## Crystals of space group I4/mmm: formation energy, density of states near the Fermi level and Fermi velocity

The data cover 11 crystals of space group I4/mmm. Their formation energy, density of states near the Fermi level and Fermi velocity were computed in GPAW at the PBEsol level. The column with the mean atomic mass comes from the formula alone.

| crystal | formation energy (eV/atom) | DOS within 0.2 eV of the Fermi level (states/eV per atom) | mean Fermi velocity (×10⁵ m/s) | mean atomic mass (u) |
|---|---|---|---|---|
| InCo2Ni | 0.12 | 1.30 | 2.237 | 72.8 |
| VAl2 | -0.07 | 0.95 | 2.726 | 35.0 |
| Mn3Zn | 0.10 | 0.92 | 2.973 | 57.5 |
| HgPd3 | -0.17 | 0.86 | 3.191 | 130.0 |
| Al2W | 0.06 | 0.80 | 3.766 | 79.3 |
| Mn3Sn | 0.07 | 0.62 | 2.592 | 70.9 |
| Fe2NiPt | -0.14 | 0.61 | 4.378 | 91.4 |
| SiGe2 | 0.34 | 0.43 | 12.043 | 57.8 |
| InCd2 | 0.05 | 0.36 | 11.997 | 113.2 |
| NbSi2 | -0.56 | 0.31 | 6.692 | 49.7 |
| LiAu3 | -0.34 | 0.23 | 11.040 | 149.5 |

- The largest value of the Fermi velocity is 12.043 ×10⁵ m/s, for SiGe2. The smallest is 2.237 ×10⁵ m/s, for InCo2Ni.
- As a rule, a higher density of states near the Fermi level comes with a lower Fermi velocity. The trend is clear but not strict.
- Mn3Zn and Mn3Sn go against this tendency. Mn3Zn has the higher density of states near the Fermi level of the two (0.92 states/eV per atom against 0.62 states/eV per atom). Yet its Fermi velocity is higher (2.973 ×10⁵ m/s against 2.592 ×10⁵ m/s).